### Table: density and lattice parameter a of crystals of space group P4/mmm

The 6 crystals of space group P4/mmm in the following table were each treated with PBE+D4 in VASP 6.6.1, and the table shows the calculated density and lattice parameter a.

| crystal | density (g/cm³) | a (Å) |
|---|---|---|
| InCu2Ag | 9.5 | 4.1074 |
| Mg3ZnO4 | 4.4 | 3.0004 |
| GaAgTeSe | 7.2 | 3.9759 |
| GaCuTeSe | 7.1 | 3.8211 |
| GaAuTeSe | 8.9 | 3.9767 |
| CuCl2 | 3.0 | 4.4888 |

CuCl2 has the largest lattice parameter a in the table, at 4.4888 Å, whereas the smallest lattice parameter a belongs to Mg3ZnO4, at 3.0004 Å. Knowing the lattice parameter a of a crystal in this table tells us little about its density.